**Table of formation energy and lattice parameter a: crystals with the spinel structure that contain sulfur**

We calculated formation energy and lattice parameter a for 13 crystals with the spinel structure that contain sulfur with PET-OMat-S, running UPET 0.3.1. The values follow. Mean atomic mass needs no calculation and is derived from the formula.

```
crystal  mean atomic mass (u)  formation energy (eV/atom)    a (Å)
CaCr2S4                 38.90                     -1.0174  10.5520
CaCo2S4                 40.88                     -0.6911  10.1177
MnCr2S4                 41.02                     -0.7141  10.1245
Ti2CuS4                 41.07                     -1.1629  10.0127
Al2CdS4                 42.09                     -0.9599  10.3689
Cr2CuS4                 42.25                     -0.6410   9.8288
Mn2NiS4                 42.40                     -0.6163   9.5854
ZnCr2S4                 42.52                     -0.7753  10.0363
ZnFe2S4                 43.62                     -0.4636   9.6649
Co2CuS4                 44.24                     -0.4278   9.4691
Co2PdS4                 50.36                     -0.4106   9.5749
Ga2CdS4                 54.30                     -0.5668  10.5272
In2CdS4                 67.18                     -0.6084  11.0214
```

A higher formation energy tends to go with a higher mean atomic mass, though not without exceptions. An exception is CaCo2S4. Its formation energy, -0.6911 eV/atom, is higher than that of Al2CdS4, -0.9599 eV/atom, but its mean atomic mass, 40.88 u, is lower than the 42.09 u of Al2CdS4. Mean atomic mass values of 44.24 u for Co2CuS4 and 67.18 u for In2CdS4 give another exception: the mean atomic mass of Co2CuS4 is lower, although its formation energy is higher (-0.4278 eV/atom against -0.6084 eV/atom). The formation energy shows no steady trend along Al2CdS4 -0.9599 eV/atom, Ga2CdS4 -0.5668 eV/atom, In2CdS4 -0.6084 eV/atom, where a single element is replaced by the next one down its group.